# Computed formation energy, degree of spin polarisation near the Fermi level and maximum atomic spin moment of crystals of three elements

The values of formation energy, degree of spin polarisation near the Fermi level and maximum atomic spin moment shown here for 11 crystals of three elements come from PBEsol calculations carried out in GPAW. No calculation is needed for the mean atomic mass, which is fixed by the chemical formula.

| crystal | structure | formation energy (eV/atom) | mean atomic mass (u) | degree of spin polarisation (%) | max. spin moment of an atom (μB) |
|---|---|---|---|---|---|
| MnFe3B2 | Fmm2 | -0.3656 | 40.7 | 8.7 | 1.630 |
| NiHgF3 | cubic perovskite | -1.2112 | 63.3 | 11.4 | 1.720 |
| Fe6SiPb | R-3m | 0.0407 | 71.3 | 11.7 | 2.447 |
| FeCo3B4 | Cm | -0.4331 | 34.5 | 12.3 | 0.505 |
| MnFeNi2 | I-4m2 | 0.0621 | 57.0 | 15.0 | 2.926 |
| Fe6NiAg | P-6m2 | 0.2793 | 62.7 | 18.1 | 1.753 |
| Ga2Fe4Co | R-3m | -0.1471 | 60.3 | 22.8 | 2.185 |
| TiMnSb | P6_3/mmc | -0.2241 | 74.9 | 32.9 | 2.150 |
| Ga6FeMo | C2/m | -0.0595 | 71.3 | 40.4 | 1.972 |
| Fe2Co3Pt | Cmmm | 0.0084 | 80.6 | 61.5 | 2.717 |
| Ni2PdPt | I-4m2 | -0.0075 | 104.7 | 65.1 | 0.791 |

There is a general tendency here: where the degree of spin polarisation near the Fermi level is higher, the mean atomic mass is usually higher as well. This does not hold for Ga2Fe4Co and Fe6SiPb. The degree of spin polarisation near the Fermi level of Ga2Fe4Co is higher (22.8 % against 11.7 %), but its mean atomic mass of 60.3 u is lower than the 71.3 u of Fe6SiPb. Ni2PdPt has the highest degree of spin polarisation near the Fermi level in the table, at 65.1 %, while MnFe3B2 has the lowest degree of spin polarisation near the Fermi level, at 8.7 %.